Crystals that contain silicon and their calculated density, Fermi velocity and volume per atom

Listed below are the density, Fermi velocity and volume per atom of 6 crystals that contain silicon. The numbers come from calculations with PBEsol as the method and VASP 6.6.1 as the code.

| crystal | structure | density (g/cm³) | mean Fermi velocity (×10⁵ m/s) | volume per atom (Å³) |
|---|---|---|---|---|
| Fe2NiSi | F-43m | 7.64 | 2.784 | 10.78 |
| Ni2AuSi | Heusler | 11.47 | 6.571 | 12.40 |
| NiSi2 | P-3m1 | 5.12 | 9.777 | 12.41 |
| NbNiSi2 | I-4m2 | 6.49 | 4.227 | 13.29 |
| TiSi | CsCl type | 4.32 | 2.569 | 14.59 |
| Nb2SiS | Imm2 | 6.47 | 3.216 | 15.78 |

Crystals with a larger volume per atom tend to have a lower density. Compare Ni2AuSi with Fe2NiSi: although Ni2AuSi has the larger volume per atom, 12.40 Å³ as opposed to 10.78 Å³, its density (11.47 g/cm³) is higher than that of Fe2NiSi (7.64 g/cm³). Why is Ni2AuSi denser than Fe2NiSi when its volume per atom is larger? Its atoms are heavier on average, at 85.61 u against 49.62 u. With a volume per atom of 12.40 Å³ for Ni2AuSi and 12.41 Å³ for NiSi2, the two crystals are almost alike in this respect, yet their density differs markedly, 11.47 g/cm³ compared with 5.12 g/cm³. The density spans from 4.32 g/cm³ for TiSi to 11.47 g/cm³ for Ni2AuSi.